Calculations with PBE in VASP 6.6.1 supply the formation energy, density and mean nearest-neighbour distance of the 7 crystals that contain silver shown below. The mean atomic mass given in the table is determined by the composition alone and does not derive from the calculations.

| crystal | structure | formation energy (eV/atom) | density (g/cm³) | mean atomic mass (u) | mean nearest-neighbour distance (Å) |
|---|---|---|---|---|---|
| Li4Mg8Ga3Ag | Pm-3m | -0.206 | 3.021 | 33.70 | 2.866 |
| K2AlAgCl6 | Fm-3m | -1.501 | 2.715 | 42.57 | 2.634 |
| Ag3PO4 | P-43n | -1.073 | 6.123 | 52.32 | 1.884 |
| La2CuAgGe4 | P-4m2 | -0.381 | 6.777 | 92.47 | 2.832 |
| In4Ag | Ccce | 0.007 | 7.194 | 113.43 | 2.906 |
| In2AgSn | P4/mmm | 0.023 | 7.758 | 114.05 | 3.121 |
| La2GaAgSb4 | P-4m2 | -0.661 | 7.152 | 117.81 | 3.111 |

The largest mean nearest-neighbour distance in the table belongs to In2AgSn (3.121 Å). The smallest is that of Ag3PO4 (1.884 Å). As a rule, the density and the mean nearest-neighbour distance rise together in this table, although individual crystals may depart from this. The tendency does not hold for Ag3PO4 and Li4Mg8Ga3Ag. With a density of 6.123 g/cm³, Ag3PO4 lies above Li4Mg8Ga3Ag at 3.021 g/cm³, yet the mean nearest-neighbour distance of Ag3PO4 is smaller, with 1.884 Å against 2.866 Å.